Calculated maximum shift of a host atom and outward shift of the neighbours for point defects in crystals that contain nitrogen

The rows hold 6 point defects in crystals that contain nitrogen. Their maximum shift of a host atom and outward shift of the neighbours are calculated values, obtained with PET-OMat-S in UPET.

\begin{tabular}{lrrrr}
\hline
crystal & crystal structure & defect & max. shift of a host atom (Å) & mean outward shift of neighbours (Å) \\
\hline
Al2GaInN4 & I-4 & In-on-Ga antisite, cell of 40 atoms & 0.16 & 0.16 \\
Ti2CrN3 & P-3m1 & N vacancy (next to 6 Ti), cell of 23 atoms & 0.08 & 0.07 \\
B5P4N & Cm & P vacancy (site 1 of 4), cell of 29 atoms & 0.58 & 0.05 \\
InN & wurtzite & N vacancy, cell of 35 atoms & 0.05 & -0.04 \\
ZnAl6SnN8 & Pm & N vacancy (site 2 of 6), cell of 31 atoms & 0.05 & 0.02 \\
Hf5CN4 & I4/m & C-on-N antisite, cell of 30 atoms & 0.03 & -0.02 \\
\hline
\end{tabular}

The outward shift of the neighbours of the In-on-Ga antisite in Al2GaInN4 is the largest here, at 0.16 Å. That of the N vacancy in InN is the smallest, at -0.04 Å. Outward shift of the neighbours and maximum shift of a host atom go together, as a rule. A larger outward shift of the neighbours mostly comes with a larger maximum shift of a host atom. Exceptions exist. Take the In-on-Ga antisite in Al2GaInN4: its outward shift of the neighbours, 0.16 Å, is larger than that of the P vacancy in B5P4N, 0.05 Å. Yet its maximum shift of a host atom, 0.16 Å, is smaller than that of the P vacancy in B5P4N, 0.58 Å.